For this report I calculated the longitudinal speed of sound, Poisson's ratio and density of states near the Fermi level of 12 crystals that contain strontium with PBE, using the unnamed code, and the results are collected in the table.

```
crystal                    longitudinal speed of sound (km/s)  Poisson's ratio  DOS within 0.2 eV of the Fermi level (states/eV per atom)
SrHg (CsCl type)                                          2.6           0.2491                                                       0.69
Sr4In2PN (Amm2)                                           3.3           0.2753                                                       0.50
SrCa5 (C2/m)                                              3.8           0.2979                                                       1.28
SrEu3O4 (Pm-3m)                                           4.8           0.2271                                                       0.56
SrAl2GaSi (P-3m1)                                         5.0           0.2859                                                       0.31
Sr2HfRuO6 (C2/m)                                          6.0           0.3303                                                       0.29
Sr2NbSnO6 (P4/mmm)                                        6.0           0.2280                                                       0.30
SrCaTa2O6 (P4/mmm)                                        6.1           0.3371                                                       0.25
Sr2HfFeO6 (Fm-3m)                                         6.6           0.2601                                                       0.38
BaSrNb2O6 (P4/mmm)                                        6.9           0.2804                                                       0.26
SrNbO3 (cubic perovskite)                                 7.1           0.2997                                                       0.25
SrCaNb2O6 (P4/mmm)                                        7.3           0.3163                                                       0.26
```

The 8 crystals that contain oxygen have a mean density of states near the Fermi level of 0.32 states/eV per atom, while the others have a mean of 0.69 states/eV per atom. Crystals with a higher longitudinal speed of sound mostly have a lower density of states near the Fermi level, though this is a tendency and not a strict rule. For Sr2HfFeO6 and Sr2HfRuO6, the relation is reversed. The longitudinal speed of sound of Sr2HfFeO6 is higher (6.6 km/s against 6.0 km/s), but its density of states near the Fermi level is higher (0.38 states/eV per atom against 0.29 states/eV per atom).

I should point out that these calculations cannot tell whether every one of these crystals can be made. Some of them exist only on paper.